### Computed values of minimum optical phonon frequency, maximum zone-centre phonon frequency without LO shift and density: crystals of space group P4mm

Calculations with PBE in SIESTA 5.4.2 gave the minimum optical phonon frequency, maximum zone-centre phonon frequency without LO shift and density shown here for 12 crystals of space group P4mm.

| crystal | min. optical phonon at Γ (cm⁻¹) | max. phonon at Γ, no LO shift (cm⁻¹) | density (g/cm³) |
|---|---|---|---|
| LuYAu2Bi4 | 30 | 131 | 11.69 |
| NbAlCoRu | 160 | 370 | 8.23 |
| SrHfSb2Te2 | 44 | 147 | 7.26 |
| SrHfSb2Se2 | -59 | 176 | 6.99 |
| NiPdSi2 | 142 | 374 | 6.98 |
| BaTiO3 | -137 | 559 | 5.79 |
| YSc2InN4 | 103 | 592 | 5.62 |
| WMoO6 | -737 | 990 | 5.39 |
| KNbO3 | -149 | 610 | 4.49 |
| RbNbO3 | 103 | 838 | 4.46 |
| CaZrO3 | 76 | 590 | 4.10 |
| LiNbO3 | 148 | 765 | 3.82 |

The table shows a tendency for the maximum zone-centre phonon frequency without LO shift to be lower in crystals whose density is higher. The tendency does not hold in every case. Compare WMoO6 and CaZrO3: the former has the higher density (5.39 g/cm³ against 4.10 g/cm³), but its maximum zone-centre phonon frequency without LO shift is higher (990 cm⁻¹ against 590 cm⁻¹).

Negative entries in the phonon table denote imaginary frequencies. Their presence indicates that the structure is not stable in this form.